### Calculated substitution energy, change in volume per atom and distance to the site's neighbours of point defects in crystals that contain selenium

Below are 6 point defects in crystals that contain selenium with their substitution energy, change in volume per atom and distance to the site's neighbours. All values come from N12 calculations run in VASP 6.6.1.

| crystal | crystal structure | defect | substitution energy (eV) | change in volume (%) | mean distance to neighbours (Å) |
|---|---|---|---|---|---|
| Cu2ZnSnSe4 | I-42m | Li-doped, cell of 40 atoms | −1.456 | 0.5 | 2.489 |
| ScInSe2 | R3m | Br-doped, cell of 28 atoms | −0.039 | 1.7 | 2.777 |
| Cu2HgSnSe4 | I-42m | In-doped, cell of 40 atoms | −0.018 | −0.2 | 2.592 |
| Cu2GeSe2S | Cmc2_1 | P-doped, cell of 36 atoms | 0.355 | −0.3 | 2.261 |
| ZnCd5Se2S4 | Cm | Br-doped, cell of 24 atoms | 0.984 | 3.8 | 2.838 |
| Ga2CuAsSe2 | I-4m2 | Ge-doped, cell of 54 atoms | 1.002 | 0.0 | 2.386 |

Across the table the substitution energy ranges from −1.456 eV for Li-doped Cu2ZnSnSe4 to 1.002 eV for Ge-doped Ga2CuAsSe2. The substitution energy varies without a clear pattern when the crystals are ordered by distance to the site's neighbours.